## Calculated band gaps of crystals of space group I4_1/a

Listed below are the calculated band gaps of 15 crystals of space group I4_1/a. The calculations were done with r2SCAN in VASP. All structures were taken from an earlier relaxation with PBE. The mean atomic mass is given for reference. It depends only on the formula and was not computed.

| crystal | mean atomic mass (u) | band gap (eV) |
|---|---|---|
| BaWO4 | 64.2 | 5.064 |
| BaMoO4 | 49.5 | 4.397 |
| TaBiO4 | 75.7 | 3.791 |
| KIO4 | 38.3 | 2.932 |
| LiIO4 | 33.0 | 2.622 |
| NaIO4 | 35.6 | 2.465 |
| CaNi2O4 | 31.6 | 0.868 |
| MgCu2O4 | 30.8 | 0.751 |
| TaBiSe4 | 117.6 | 0.722 |
| HfSnS4 | 70.9 | 0.490 |
| TaO2 | 71.0 | 0.403 |
| KMoO4 | 33.2 | 0.000 |
| NiAu2O4 | 73.8 | 0.000 |
| ZrV2H4 | 28.2 | 0.000 |
| KRuO4 | 34.0 | 0.000 |

Knowing the band gap of a crystal in this set tells one little about its mean atomic mass. For the 12 crystals that contain oxygen, the mean band gap comes to 1.941 eV. The other crystals give a mean of 0.404 eV.